Table of electron affinity, ionisation energy, mean nearest-neighbour distance and minimum direct gap for films that contain strontium

Here are 16 films that contain strontium with their electron affinity, ionisation energy, mean nearest-neighbour distance and minimum direct gap. The values come from PBEsol calculations run in GPAW 26.7.0.

| crystal | crystal structure | film | electron affinity (eV) | ionisation energy (eV) | mean nearest-neighbour distance (Å) | minimum direct gap (eV) |
|---|---|---|---|---|---|---|
| SrPbTe2(110) | – | 9 Å, Pb at the surface | 4.317 | 5.077 | 3.1239 | 1.0 |
| SrSe(110) | rock salt | 19.7 Å | 2.423 | 4.144 | 3.0528 | 1.7 |
| BaSrCl4(101) | P4/mmm | 12.3 Å | 1.969 | 7.116 | 3.0234 | 5.2 |
| SrS(001) | rock salt | 12.0 Å | 2.194 | 4.579 | 2.9556 | 2.4 |
| SrZnTe2(110) | – | 9 Å, Zn at the surface | 5.535 | 5.710 | 2.8933 | 0.2 |
| Sr2BrCl3(010) | – | 13 Å, Br at the surface | 2.687 | 7.186 | 2.8676 | 4.6 |
| Sr3Pb2S5(001) | – | 15 Å, Pb at the surface | 3.424 | 4.656 | 2.8642 | 1.3 |
| BaSrSn2S4(010) | – | 12 Å, Sr at the surface | 2.406 | 4.066 | 2.6676 | 1.7 |
| SrBrF(100) | P4/nmm | 10.4 Å | 1.558 | 5.818 | 2.6541 | 4.3 |
| SrCaAl4Si4(11-20) | – | 8 Å, Ca at the surface | 3.572 | 4.032 | 2.5921 | 0.9 |
| SrAlGaSe4(100) | P4/nbm | 7.7 Å | 3.754 | 6.113 | 2.5110 | 2.5 |
| SrF2(111) | fluorite | 6.7 Å | 1.309 | 7.728 | 2.4635 | 6.5 |
| Sr2PdO3(001) | Immm | 19.1 Å | 2.622 | 2.808 | 2.1675 | 0.4 |
| Sr2TiO4(001) | I4/mmm | 18.8 Å | 2.087 | 4.098 | 2.1153 | 2.1 |
| Sr2TiSnO6(100) | I4/m | 5.6 Å | 2.378 | 5.490 | 2.0051 | 3.2 |
| SrWO4(001) | I4_1/a | 5.9 Å | 2.536 | 7.054 | 1.8979 | 4.5 |

There is a rough trend. A larger minimum direct gap usually comes with a higher ionisation energy. This does not hold for Sr2TiO4(001) and SrZnTe2(110), though: the minimum direct gap of Sr2TiO4(001) is larger (2.1 eV compared with 0.2 eV), yet its ionisation energy is lower than that of SrZnTe2(110) (4.098 eV compared with 5.710 eV). The minimum direct gap runs from 0.2 eV for SrZnTe2(110) up to 6.5 eV for SrF2(111).